# Table of lattice parameter a and band gap for crystals of space group P-3m1 that contain fluorine

This update covers 7 crystals of space group P-3m1 that contain fluorine, with the lattice parameter a and band gap of each calculated with AM05 in VASP.

```json
[
  {"crystal": "Na2LiFeF6", "a (Å)": 5.510, "band gap (eV)": 1.3},
  {"crystal": "K2TiF6", "a (Å)": 5.786, "band gap (eV)": 4.9},
  {"crystal": "K2LiFeF6", "a (Å)": 5.802, "band gap (eV)": 1.3},
  {"crystal": "TiTl2F6", "a (Å)": 5.949, "band gap (eV)": 3.9},
  {"crystal": "LiTl2FeF6", "a (Å)": 5.951, "band gap (eV)": 1.3},
  {"crystal": "Rb2LiFeF6", "a (Å)": 6.014, "band gap (eV)": 1.3},
  {"crystal": "Cs2LiFeF6", "a (Å)": 6.305, "band gap (eV)": 1.4}
]
```

Put side by side, the band gap and lattice parameter a values show no clear pattern. At the top end of the lattice parameter a column is Cs2LiFeF6 (6.305 Å), and at the bottom end is Na2LiFeF6 (5.510 Å).

The AM05 band gaps should be read as on the small side, since they are usually below measured ones.